## Calculated density of states near the Fermi level and defect formation energy of point defects in crystals that contain sulfur

This table covers 17 point defects in crystals that contain sulfur. For each crystal it gives the density of states near the Fermi level and defect formation energy. The values come from calculations with r2SCAN+D3(BJ) in VASP.

| crystal | crystal structure | defect | DOS within 0.4 eV of the Fermi level (states/eV per atom) | defect formation energy (eV) |
|---|---|---|---|---|
| NbW3S8 | Pmm2 | Li interstitial, cell of 25 atoms | 0.13 | -2.2 |
| PtSeS | P3m1 | S-on-Se antisite (site 2 of 3), cell of 36 atoms | 0.08 | -0.1 |
| VMoSe2S2 | P-6m2 | V-on-Mo antisite, cell of 24 atoms | 0.40 | 0.1 |
| TiMoS4 | R3m | Mo interstitial, cell of 25 atoms | 0.27 | 0.2 |
| NbSnS4 | P3m1 | Sn interstitial, cell of 25 atoms | 0.29 | 0.6 |
| GeSeS | P-3m1 | S vacancy, cell of 53 atoms | 0.20 | 1.5 |
| PtTeS | P-3m1 | Pt vacancy (next to 6 Te), cell of 23 atoms | 0.24 | 1.7 |
| Pt3SnSe6S2 | P3m1 | S vacancy (next to 3 Sn), cell of 35 atoms | 0.11 | 1.8 |
| TaPt3Se4S4 | P3m1 | Se vacancy (site 4 of 4), cell of 35 atoms | 0.30 | 1.9 |
| Nb2Sn2SeS7 | P3m1 | S-on-Sn antisite (site 2 of 2), cell of 36 atoms | 0.33 | 3.0 |
| NbW2MoS8 | P3m1 | S vacancy (site 7 of 8), cell of 35 atoms | 0.23 | 3.4 |
| NbMo3S8 | Pmm2 | S vacancy (site 2 of 4), cell of 23 atoms | 0.31 | 3.5 |
| NbWMo2S8 | Cm | S vacancy (site 1 of 8), cell of 23 atoms | 0.27 | 3.7 |
| TaMoSeS3 | P3m1 | Ta vacancy, cell of 23 atoms | 0.19 | 4.2 |
| Hf2TeSe2S | P3m1 | S-on-Hf antisite (next to 3 Se and 3 Te), cell of 24 atoms | 0.11 | 4.5 |
| NbWSe2S2 | P-6m2 | W vacancy, cell of 23 atoms | 0.64 | 4.9 |
| Hf2Te3S | C2/m | Hf vacancy (8-fold site), cell of 35 atoms | 0.28 | 5.3 |

The density of states near the Fermi level ranges from 0.08 states/eV per atom for the S-on-Se antisite in PtSeS to 0.64 states/eV per atom for the W vacancy in NbWSe2S2. In this table the density of states near the Fermi level and the defect formation energy show no clear relation.

All defects here carry no charge. The atoms that are added or removed are exchanged with the pure elements.